This table holds calculated volume per atom and band gap for 10 crystals that contain tellurium, obtained with PBE+D3 in SIESTA 5.4.2. The mean atomic mass was derived from the formula rather than computed.

```
crystal             mean atomic mass (u)  volume per atom (Å³)  band gap (eV)
Zn3CdTe2S2 (Cmm2)                  78.48                 25.79           0.81
MgZnTe2 (P-4m2)                    86.22                 31.42           1.71
Zn5Te4Se (R3m)                     91.63                 28.07           0.79
Be3Cd4Te6Se (Cm)                   94.37                 28.04           1.36
MgZn2CdTe4 (P-4m2)                 97.23                 31.00           1.41
TeSe (C2)                         103.29                 29.61           0.17
Cd5Te4Se (R3m)                    115.14                 33.66           0.48
BiSbTe2Se (Cm)                    132.98                 32.35           0.15
Hg4TeSeS2 (P3m1)                  134.13                 29.59           0.00
Hg5Te4Se (R3m)                    159.23                 34.11           0.00
```

Along Zn5Te4Se 0.79 eV, Cd5Te4Se 0.48 eV, Hg5Te4Se 0.00 eV, with one element stepping down its group, each step lowered the band gap. On the whole, the band gap fell as the mean atomic mass rose, though not in every case. One exception was MgZn2CdTe4: its mean atomic mass was higher than that of Zn3CdTe2S2 (97.23 u against 78.48 u), yet its band gap was larger (1.41 eV against 0.81 eV). The mean band gap was 0.42 eV for the 7 crystals that contain selenium, against 1.31 eV for the rest.